Below are 12 crystals of space group R3m. Their volume per atom and density were calculated using PET-MAD-S 1.6+D3(BJ) as implemented in UPET 0.3.1. The mean atomic mass is not a calculated result but follows from the formula.

```
crystal      volume per atom (Å³)  mean atomic mass (u)  density (g/cm³)
Bi3SbTe6                     34.4                   151            7.300
HgZnTe2                      31.3                   130            6.916
CdHgTeS                      29.8                   118            6.588
GaInTe2                      32.7                   110            5.578
ScSbTe2Se                    29.0                   100            5.744
Bi2Sb2Se3S3                  26.5                    99            6.242
In2TeS                       30.6                    97            5.286
GaInSe2                      26.7                    86            5.317
KLaBr3Cl                     33.4                    76            3.760
Zn5Se4S                      21.7                    67            5.164
Mg2Cd2HgS5                   24.1                    63            4.378
GaInS2                       23.7                    62            4.356
```

The density ranges from 3.760 g/cm³ for KLaBr3Cl to 7.300 g/cm³ for Bi3SbTe6. The density generally follows the mean atomic mass: where one is higher, the other is usually higher. Not every pair fits. GaInTe2 has a mean atomic mass of 110 u and Bi2Sb2Se3S3 one of 99 u, yet the density of GaInTe2 (5.578 g/cm³) is lower than that of Bi2Sb2Se3S3 (6.242 g/cm³). GaInTe2 is less dense than Bi2Sb2Se3S3 despite its heavier atoms, because they take up more room (32.7 Å³ per atom against 26.5 Å³). KLaBr3Cl and Mg2Cd2HgS5 are a further exception: KLaBr3Cl has the higher mean atomic mass (76 u against 63 u), yet its density is lower (3.760 g/cm³ against 4.378 g/cm³). Although its atoms are heavier, KLaBr3Cl is the less dense of the two. Its volume per atom is 33.4 Å³, against 24.1 Å³ for Mg2Cd2HgS5.